Crystals of space group I4_1/amd and their calculated formation energy and volume per atom

The formation energy and volume per atom of 10 crystals of space group I4_1/amd, calculated at the PBE level with the unnamed plane-wave code, are listed in the table. The volumes calculated with PBE are expected to be somewhat larger than in experiment, which makes the densities slightly too low.

```
crystal   formation energy (eV/atom)  volume per atom (Å³)
LiTiO2                        −2.635                   8.8
SiO2                          −2.543                   8.8
MgWO4                         −2.341                  13.2
ScAsO4                        −2.222                  11.9
WPbO4                         −1.922                  18.0
SiGeO4                        −1.814                   9.5
CaFe2S4                       −0.648                  18.5
CaFe2Se4                      −0.478                  22.0
CaFe2Te4                      −0.190                  28.3
Tl2Ru                          0.533                  25.4
```

With 0.533 eV/atom, the formation energy of Tl2Ru is the highest in the set. The lowest formation energy, −2.635 eV/atom, is calculated for LiTiO2. In most cases, the volume per atom is larger where the formation energy is higher.

One counterexample is found in SiGeO4, whose formation energy is higher than that of MgWO4 (−1.814 eV/atom against −2.341 eV/atom) while its volume per atom is smaller (9.5 Å³ against 13.2 Å³). The 6 crystals that contain oxygen show a mean formation energy of −2.246 eV/atom, compared with −0.196 eV/atom for the remaining ones. The formation energy increases monotonically in the series CaFe2S4 −0.648 eV/atom, CaFe2Se4 −0.478 eV/atom, CaFe2Te4 −0.190 eV/atom, which differs only in one element taken from successive periods of the same group.